Crystals of space group I-4m2 that contain boron compared by density and band gap

Each row is one of 8 crystals of space group I-4m2 that contain boron, with its calculated density and band gap. The method was r2SCAN, and the program was VASP.

```
crystal	density (g/cm³)	band gap (eV)
ReMoB2	12.4	0.0
In2BBi2P	6.8	0.0
B3Sb2As	5.8	0.8
In2BSb2As	5.8	0.0
GaB2SbAs2	5.5	0.4
AlB2Sb3	5.3	0.4
AlB2As3	4.6	0.9
Al2BAs3	4.1	1.1
```

Sort the rows by band gap, and the density mostly falls. Compare B3Sb2As with GaB2SbAs2. The band gap is 0.8 eV for B3Sb2As and 0.4 eV for GaB2SbAs2. The density is 5.8 g/cm³ and 5.5 g/cm³. So B3Sb2As has the larger band gap and yet the higher density.